We calculate the minimum direct gaps of 9 crystals that contain gallium with rSCAN, running GPAW 26.7.0, and collect the results in this table. We take the crystal structures from relaxations carried out with LDA. The mean atomic mass column needs only the formula of each crystal, not a calculation.

```
crystal           mean atomic mass (u)  minimum direct gap (eV)
GaAlAs2 (R3m)                    61.64                      1.5
Ga2In4As3P3 (Cm)                 76.37                      0.8
GaPO4 (P3_121)                   27.45                      5.6
Ga2CdTe4 (I-4)                  108.89                      1.7
TaGaO4 (P3_121)                  52.44                      5.4
Ga3Sb2As (I-4m2)                 87.94                      0.5
ScGaIn2O6 (R3)                   44.03                      3.4
Ga2InAs3 (Imm2)                  79.84                      0.7
GaAlAs2 (Cm)                     61.64                      1.4
```

Ga3Sb2As shows the smallest minimum direct gap (0.5 eV), while GaPO4 shows the largest (5.6 eV). In most cases, a crystal whose mean atomic mass is higher has a smaller minimum direct gap. Ga2CdTe4 and Ga2In4As3P3 run against this tendency: Ga2CdTe4 has the higher mean atomic mass (108.89 u against 76.37 u), yet its minimum direct gap is larger (1.7 eV against 0.8 eV). The mean minimum direct gap is 4.8 eV among the 3 crystals that contain oxygen and 1.1 eV among the others.